### Calculated band gaps for crystals of space group Pmn2_1 that contain oxygen

This table collects calculated band gaps for 7 crystals of space group Pmn2_1 that contain oxygen. The method throughout is HSE06, and the program is the unnamed code. The mean atomic mass needs no calculation of this kind, since it is fixed by the formula of each crystal.

| crystal | band gap (eV) | mean atomic mass (u) |
|---|---|---|
| VWO4 | 0.0 | 49.80 |
| ScTiO3 | 0.8 | 28.16 |
| YScO3 | 3.7 | 36.37 |
| ScInO3 | 3.9 | 41.55 |
| YSc3O6 | 4.3 | 31.98 |
| ScGaO3 | 4.8 | 32.54 |
| GdYSc2O6 | 6.2 | 43.21 |

In this table the band gap and the mean atomic mass show no clear relation to each other. Of the crystals listed, 3 contain yttrium. Their mean band gap is 4.7 eV, while that of the others is 2.4 eV.